The surface energy and work function of 10 films with (100) faces were computed at the r2SCAN level with VASP. The table below collects the results.

```
crystal,crystal structure,film,surface energy (J/m²),work function (eV)
Ti5MoN6(100),C2/m,4.5 Å,2.970,3.23
Mg3Zn2O5(100),C2/m,12.9 Å,2.897,5.06
NbNi3(100),Pmmn,8.4 Å,2.385,4.77
Al2CoNi(100),P2_1,4.6 Å,2.054,4.70
Sc2InNi2(100),P4/mbm,7.1 Å,1.575,3.38
MgNb2S4(100),Pnnm,8.6 Å,1.557,4.41
ScPd7As2(100),I4/mmm,6.0 Å,1.321,4.38
ThNi2P2(100),P4/nmm,4.1 Å,1.164,4.02
PaSb2(100),P4/nmm,6.4 Å,1.126,3.94
RuSn2(100),I4/mcm,6.4 Å,0.939,4.06
```

At 5.06 eV, Mg3Zn2O5(100) showed the largest work function of the table. Ti5MoN6(100) showed the smallest work function, at 3.23 eV. In these results, work function and surface energy did not appear to be related in any clear way.